### Table of lattice parameter a and density for crystals of the CsCl type that contain cadmium

The table below lists lattice parameter a and density for 10 crystals of the CsCl type that contain cadmium. All values were calculated at the PBE level with VASP 6.6.1.

```
crystal  a (Å)  density (g/cm³)
CdOs     3.234             14.9
BeCd     3.108              6.7
SrCd     4.077              4.9
KCd      4.335              3.1
CdAg     3.391              9.4
CdTe     3.789              7.3
CdI      3.972              6.3
CdAu     3.392             13.2
CdSe     3.565              7.0
CdBr     3.770              6.0
```

The lattice parameter a ranges from 3.108 Å for BeCd to 4.335 Å for KCd. The lattice parameter a and the density broadly move in opposite directions: a larger lattice parameter a usually comes with a lower density. The tendency does not hold for CdAu compared with BeCd. With a larger lattice parameter a (3.392 Å, against 3.108 Å for BeCd), CdAu has a higher density, 13.2 g/cm³ against 6.7 g/cm³.

With PBE, calculated volumes are typically slightly too large, and the densities correspondingly slightly too low.